### Table of maximum gap near the Fermi level and defect formation energy for point defects in crystals that contain nitrogen

For 16 point defects in crystals that contain nitrogen, we calculated the maximum gap near the Fermi level and defect formation energy with PBE, using SIESTA 5.4.2. The results are collected in the table.

| crystal | crystal structure | defect | max. gap near the Fermi level (eV) | defect formation energy (eV) |
|---|---|---|---|---|
| SiGeSnN4 | P2_1/m | N-on-Ge antisite, cell of 28 atoms | 0.22 | 5.95 |
| GaInN2 | P3m1 | N vacancy (next to 1 Ga and 3 In), cell of 35 atoms | 1.20 | 1.44 |
| Lu2YN3 | Immm | N vacancy (site 1 of 2), cell of 29 atoms | 0.30 | 3.75 |
| ZnGeN2 | R-3m | O interstitial, cell of 29 atoms | 1.74 | 0.27 |
| Si5GeN8 | I-4 | Si-on-N antisite (next to 3 Si), cell of 28 atoms | 1.96 | 7.25 |
| TiSiN2O | Cc | Li interstitial, cell of 31 atoms | 2.37 | -0.86 |
| SiGe5N8 | Pm | N vacancy (site 3 of 8), cell of 27 atoms | 0.45 | 2.18 |
| Ge2SiN4 | I-42d | Li interstitial, cell of 29 atoms | 2.07 | 2.67 |
| Al2GaN3 | P3m1 | Ga-on-Al antisite (site 3 of 4), cell of 48 atoms | 2.88 | 1.91 |
| AlBN2 | R3m | N vacancy (next to 1 B), cell of 27 atoms | 2.57 | 4.59 |
| Hf5GeN8 | I-4 | Hf vacancy (site 1 of 2), cell of 27 atoms | 1.45 | 10.95 |
| Si3Ge3N8 | R-3m | N vacancy (next to 3 Ge and 1 Si), cell of 27 atoms | 0.94 | 3.42 |
| Y9Sc2InN12 | C2/m | Sc-on-Y antisite (site 3 of 4), cell of 24 atoms | 0.47 | -0.15 |
| ScInN2 | R-3m | In vacancy, cell of 27 atoms | 2.02 | 4.28 |
| In5BN6 | Cm | In interstitial, cell of 37 atoms | 0.23 | 4.32 |
| SiGe4SnN8 | C2/m | Si-on-Ge antisite (6-fold site), cell of 28 atoms | 1.20 | -2.49 |

The defect formation energy and the maximum gap near the Fermi level vary here without any evident relation to each other. The defect formation energy is practically the same for the In vacancy in ScInN2 (4.28 eV) and for the In interstitial in In5BN6 (4.32 eV). Even so, the maximum gap near the Fermi level of the In vacancy in ScInN2 is 2.02 eV and that of the In interstitial in In5BN6 is 0.23 eV. Each defect is neutral. Atoms added or removed are exchanged with the pure elements, and the energies are given on that basis.